All entries are calculated values: the electron affinity and ionisation energy of 16 films that contain arsenic, computed with PBE using SIESTA. Prior to these calculations, all structures were relaxed with PBEsol.

| crystal | crystal structure | film | electron affinity (eV) | ionisation energy (eV) |
|---|---|---|---|---|
| Ga2SbAs(11-20) | R3m | 6.3 Å | 4.616 | 4.65 |
| AlIn4As3P2(100) | C2 | 14.0 Å | 3.312 | 4.27 |
| AlInAs2(11-20) | R3m | 10.4 Å | 4.107 | 5.00 |
| GaInAs2(010) | Cm | 4.1 Å | 3.419 | 5.08 |
| Ga3SbAs2(100) | Imm2 | 8.3 Å | 3.755 | 4.70 |
| Ga3In2As5(100) | I-4m2 | 6.2 Å | 4.599 | 4.72 |
| Mg2As2O7(110) | C2/m | 15.3 Å | 4.003 | 7.36 |
| LiAsSe2(010) | Cc | 13.5 Å | 4.433 | 5.10 |
| AlGa4SbAs4(010) | Cm | 8.2 Å | 3.834 | 4.82 |
| Al4GaAs5(100) | Imm2 | 8.0 Å | 3.989 | 5.16 |
| Nb2AsP(010) | Imm2 | 3.4 Å | 4.733 | 4.80 |
| RbCd4As3(11-20) | R-3m | 8.9 Å | 3.666 | 3.92 |
| Ga3InAs4(010) | Cm | 8.2 Å | 3.590 | 5.08 |
| AlAs(11-20) | wurtzite | 6.0 Å | 4.348 | 5.34 |
| CuAsS(010) | Pnma | 3.8 Å | 4.867 | 4.90 |
| Al3SbAs2(11-20) | P3m1 | 6.2 Å | 4.911 | 4.96 |

The electron affinity ranges from 3.312 eV for AlIn4As3P2(100) to 4.911 eV for Al3SbAs2(11-20). The electron affinity shows no systematic dependence on the ionisation energy for these crystals. The 5 crystals that contain indium have a mean electron affinity of 3.805 eV, compared with 4.287 eV for the others.